### Density of states near the Fermi level and mean nearest-neighbour distance for a set of films with (100) faces

Listed: density of states near the Fermi level and mean nearest-neighbour distance of 11 films with (100) faces, computed with PBEsol in Quantum ESPRESSO 7.5.

| crystal | crystal structure | film | DOS within 0.2 eV of the Fermi level (states/eV per atom) | mean nearest-neighbour distance (Å) |
|---|---|---|---|---|
| RhO2(100) | rutile | 8.9 Å | 0.87 | 1.9360 |
| HfTiN2(100) | C2/m | 13.9 Å | 0.44 | 2.0897 |
| Co2PtRe3B3(100) | – | 8 Å, Pt at the surface | 0.68 | 2.1475 |
| Ca2CuCl2O2(100) | I4/mmm | 7.7 Å | 0.31 | 2.2572 |
| NiSi(100) | – | 8 Å, Si at the surface | 0.56 | 2.2617 |
| VCoSi(100) | Pnma | 11.8 Å | 0.73 | 2.3062 |
| CoPdGe2(100) | P2_1 | 4.8 Å | 0.81 | 2.3798 |
| PdSe2(100) | Pa-3 | 6.2 Å | 0.26 | 2.4627 |
| HfTiCu2Ge2(100) | I4mm | 7.4 Å | 0.62 | 2.5404 |
| W4Mo(100) | – | 13 Å, W at the surface | 0.72 | 2.6225 |
| SnPb(100) | Pmma | 11.8 Å | 0.41 | 2.8905 |

In this table, the density of states near the Fermi level does not follow the mean nearest-neighbour distance in any clear way. Ca2CuCl2O2(100) and NiSi(100) have nearly the same mean nearest-neighbour distance (2.2572 Å and 2.2617 Å), but their density of states near the Fermi level differs clearly: 0.31 states/eV per atom against 0.56 states/eV per atom.